Calculations with PET-OMAD-S in UPET gave the defect formation energy and maximum shift of a host atom listed here for 9 boron interstitials.

```
crystal	crystal structure	defect	defect formation energy (eV)	max. shift of a host atom (Å)
Al12W	Im-3	B interstitial, cell of 27 atoms	0.839	0.18
TaSi2	Fddd	B interstitial, cell of 37 atoms	2.373	0.32
ZnAg	CsCl type	B interstitial, cell of 33 atoms	2.527	0.47
InC	rock salt	B interstitial, cell of 33 atoms	-0.523	0.73
WMoN2	P3m1	B interstitial, cell of 37 atoms	-0.085	1.14
SiB3	Imma	B interstitial, cell of 33 atoms	3.098	1.31
Hf5CN4	R-3m	B interstitial, cell of 31 atoms	4.380	1.43
ZrN	NiAs type	B interstitial, cell of 37 atoms	4.441	1.51
HfN	rock salt	B interstitial, cell of 55 atoms	3.900	1.51
```

Where the maximum shift of a host atom is larger, the defect formation energy is mostly higher too. The B interstitial in InC and the B interstitial in Al12W go against this tendency. The maximum shift of a host atom of the B interstitial in InC is larger (0.73 Å against 0.18 Å), yet its defect formation energy is lower: -0.523 eV against 0.839 eV. At 4.441 eV, the defect formation energy of the B interstitial in ZrN is the highest in the table. The lowest is that of the B interstitial in InC, at -0.523 eV. The energies listed are for neutral defects. The pure elements serve as the source and sink of exchanged atoms.